### Formation energy, effective hole mass and volume per atom across a set of crystals of space group R3m

In Quantum ESPRESSO, with PBE, the formation energy, effective hole mass and volume per atom were calculated for 17 crystals of space group R3m, and the table reports the results. The mean atomic mass is not a calculated result but follows from the formula.

| crystal | formation energy (eV/atom) | hole mass (mₑ) | volume per atom (Å³) | mean atomic mass (u) |
|---|---|---|---|---|
| CsLiNb2O6 | −2.3822 | 1.89 | 14.25 | 42.17 |
| MgZn4S5 | −0.9292 | 0.47 | 20.69 | 44.61 |
| MgTiO3 | −2.6628 | 1.53 | 12.08 | 24.03 |
| Cs2SnI3Cl3 | −1.2965 | 0.88 | 43.03 | 96.84 |
| Al3Ga2AsP4 | −0.5259 | 0.24 | 21.38 | 41.92 |
| Y2Sc2GaN5 | −1.3820 | 0.60 | 12.42 | 40.75 |
| Cs2PtI3Cl3 | −1.1234 | 1.27 | 40.08 | 105.33 |
| Tl3SbS3 | −0.3449 | 0.49 | 30.11 | 118.73 |
| Hf2NiPtSn2 | −0.7852 | 0.49 | 20.55 | 141.36 |
| Ga2AsP | −0.3797 | 0.12 | 22.29 | 61.34 |
| Ga4As3P | −0.3619 | 0.07 | 23.02 | 66.83 |
| MgZn4O5 | −1.6493 | 0.57 | 12.29 | 36.58 |
| GaAlP2 | −0.5311 | 0.26 | 20.83 | 39.66 |
| Sr2ZrHfO6 | −3.2610 | 1.38 | 14.42 | 54.09 |
| Al2SbAs | −0.2950 | 0.18 | 26.77 | 62.66 |
| Al2In3P5 | −0.3704 | 0.23 | 24.12 | 55.33 |
| Ti2NiPtSn2 | −0.6607 | 0.92 | 18.86 | 97.82 |

At 1.89 mₑ, the effective hole mass of CsLiNb2O6 is the largest in the set. That of Ga4As3P, 0.07 mₑ, is the smallest. Crystals with a higher formation energy mostly have a smaller effective hole mass. With a formation energy of −0.3449 eV/atom, Tl3SbS3 exceeds Al3Ga2AsP4 (−0.5259 eV/atom) in this respect, yet the effective hole mass of Tl3SbS3, 0.49 mₑ, is larger than that of Al3Ga2AsP4, 0.24 mₑ.